**Calculated Young's modulus, elastic constant C44 and elastic constant C11 for crystals of four elements**

Each of the 8 crystals of four elements in this table has its Young's modulus, elastic constant C44 and elastic constant C11 given, calculated with r2SCAN+D3(BJ)-ATM in the unnamed code.

| crystal | structure | Young's modulus (GPa) | C44 (GPa) | C11 (GPa) |
|---|---|---|---|---|
| AlGa2As2P | P3m1 | 124 | 44 | 155.62 |
| MgZnSeS | P3m1 | 62 | 19 | 99.26 |
| In4TeSeS2 | P3m1 | 38 | 9 | 70.18 |
| Al2InSbP2 | P3m1 | 95 | 32 | 127.01 |
| InBPN | P3m1 | 202 | 51 | 259.35 |
| Ba2TaAlO6 | P4/mmm | 292 | 135 | 346.63 |
| LaSc2BiO6 | R3 | 175 | 68 | 266.88 |
| LaLuSc2O6 | R3 | 197 | 75 | 303.81 |

Here the elastic constant C11 and the elastic constant C44 give the same order for every crystal in the table. If we group by whether the crystals contain oxygen, the 3 that do average 93 GPa in elastic constant C44, and the others 31 GPa.